Let us work through a set of 12 crystals that contain silver. Their volume per atom, density and formation energy were calculated with UPET 0.3.1 at the PET-OMAD-S level and are listed below. The mean atomic mass is not a result of the calculations. It follows directly from the chemical formula.

```json
[
  {"crystal": "CsKInAgCl6 (F-43m)", "volume per atom (Å³)": 27.526, "density (g/cm³)": 3.66, "mean atomic mass (u)": 60.74, "formation energy (eV/atom)": -1.395},
  {"crystal": "AlAgSiTeSe3 (P1)", "volume per atom (Å³)": 25.253, "density (g/cm³)": 4.95, "mean atomic mass (u)": 75.35, "formation energy (eV/atom)": -0.421},
  {"crystal": "BeAg2SnSe4 (I-42m)", "volume per atom (Å³)": 23.768, "density (g/cm³)": 5.76, "mean atomic mass (u)": 82.42, "formation energy (eV/atom)": -0.314},
  {"crystal": "CsAg4Se3 (P4/mmm)", "volume per atom (Å³)": 24.391, "density (g/cm³)": 6.82, "mean atomic mass (u)": 100.16, "formation energy (eV/atom)": -0.301},
  {"crystal": "Ag3SBr (R3)", "volume per atom (Å³)": 21.181, "density (g/cm³)": 6.83, "mean atomic mass (u)": 87.11, "formation energy (eV/atom)": -0.162},
  {"crystal": "LiAg (R-3m)", "volume per atom (Å³)": 15.717, "density (g/cm³)": 6.07, "mean atomic mass (u)": 57.41, "formation energy (eV/atom)": -0.144},
  {"crystal": "Cu2AgPt (P4/mmm)", "volume per atom (Å³)": 13.531, "density (g/cm³)": 13.19, "mean atomic mass (u)": 107.51, "formation energy (eV/atom)": -0.048},
  {"crystal": "NaAg2 (cubic Laves)", "volume per atom (Å³)": 20.157, "density (g/cm³)": 6.56, "mean atomic mass (u)": 79.58, "formation energy (eV/atom)": -0.045},
  {"crystal": "Mg3ZnAg2 (P6_3/mmc)", "volume per atom (Å³)": 18.652, "density (g/cm³)": 5.25, "mean atomic mass (u)": 59.01, "formation energy (eV/atom)": 0.059},
  {"crystal": "Cu2AgAu (P3m1)", "volume per atom (Å³)": 14.358, "density (g/cm³)": 12.49, "mean atomic mass (u)": 107.98, "formation energy (eV/atom)": 0.067},
  {"crystal": "InAg3Se2 (Pmmm)", "volume per atom (Å³)": 25.064, "density (g/cm³)": 6.59, "mean atomic mass (u)": 99.40, "formation energy (eV/atom)": 0.203},
  {"crystal": "AgRe2 (Fmmm)", "volume per atom (Å³)": 15.423, "density (g/cm³)": 17.24, "mean atomic mass (u)": 160.10, "formation energy (eV/atom)": 0.424}
]
```

Here the two properties run against each other: where the density is higher, the volume per atom is usually smaller. A departure from this is found for CsAg4Se3 and Mg3ZnAg2. Although the density of CsAg4Se3 is higher (6.82 g/cm³ versus 5.25 g/cm³), its volume per atom is larger (24.391 Å³ versus 18.652 Å³). Density is mean atomic mass over volume per atom. For CsAg4Se3 the volume per atom is larger, but the mean atomic mass is higher as well (100.16 u against 59.01 u for Mg3ZnAg2), and that is what makes CsAg4Se3 the denser one. A further exception is found with Ag3SBr and LiAg. Of the two, Ag3SBr has the higher density, 6.83 g/cm³ compared with 6.07 g/cm³ for LiAg, but its volume per atom is larger, at 21.181 Å³ against 15.717 Å³. Ag3SBr takes up more room per atom than LiAg, yet it is denser. Its atoms are simply heavier on average, 87.11 u compared with 57.41 u. Splitting the table helps here. The 4 crystals that contain selenium average 24.619 Å³ in volume per atom, while the rest average 18.318 Å³. Keep in mind that some of these crystals exist only on paper, and calculations of this kind cannot tell us whether all of them can be made.